**Crystals with the zinc-blende structure compared by density, volume per atom and formation energy**

For 14 crystals with the zinc-blende structure, the density, volume per atom and formation energy were calculated in MACE at the MACE-MPA-0 level and are listed below. No calculation is behind the mean atomic mass. It is fixed by the formula.

| crystal | density (g/cm³) | mean atomic mass (u) | volume per atom (Å³) | formation energy (eV/atom) |
|---|---|---|---|---|
| BeO | 2.95 | 12.5 | 7.03 | −2.89 |
| GeSn | 5.58 | 95.7 | 28.48 | 0.02 |
| SiGe | 3.85 | 50.4 | 21.70 | 0.03 |
| TaC | 11.60 | 96.5 | 13.81 | −0.09 |
| InN | 6.60 | 64.4 | 16.21 | 0.05 |
| WN | 13.81 | 98.9 | 11.89 | 0.10 |
| CrSi | 3.27 | 40.0 | 20.32 | 1.00 |
| AgTe | 6.02 | 117.7 | 32.47 | 0.04 |
| GeSb | 4.81 | 97.2 | 33.58 | 0.26 |
| GaN | 5.95 | 41.9 | 11.68 | −0.52 |
| VSi | 2.93 | 39.5 | 22.42 | 0.97 |
| TaAs | 8.65 | 127.9 | 24.56 | 0.51 |
| GdO | 7.45 | 86.6 | 19.32 | −2.83 |
| NbSi | 4.14 | 60.5 | 24.25 | 0.79 |

The highest density in the table belongs to WN (13.81 g/cm³), the lowest to VSi (2.93 g/cm³). Where density is higher, mean atomic mass is usually higher too. Against the tendency, InN shows a higher density than GeSb (6.60 g/cm³ vs. 4.81 g/cm³), while its mean atomic mass is lower (64.4 u vs. 97.2 u). Compared with InN, GeSb has heavier atoms, yet it is less dense. The larger volume per atom, 33.58 Å³ against 16.21 Å³, accounts for this. Close in density (6.02 g/cm³ vs. 5.95 g/cm³), AgTe and GaN still differ clearly in mean atomic mass: 117.7 u against 41.9 u.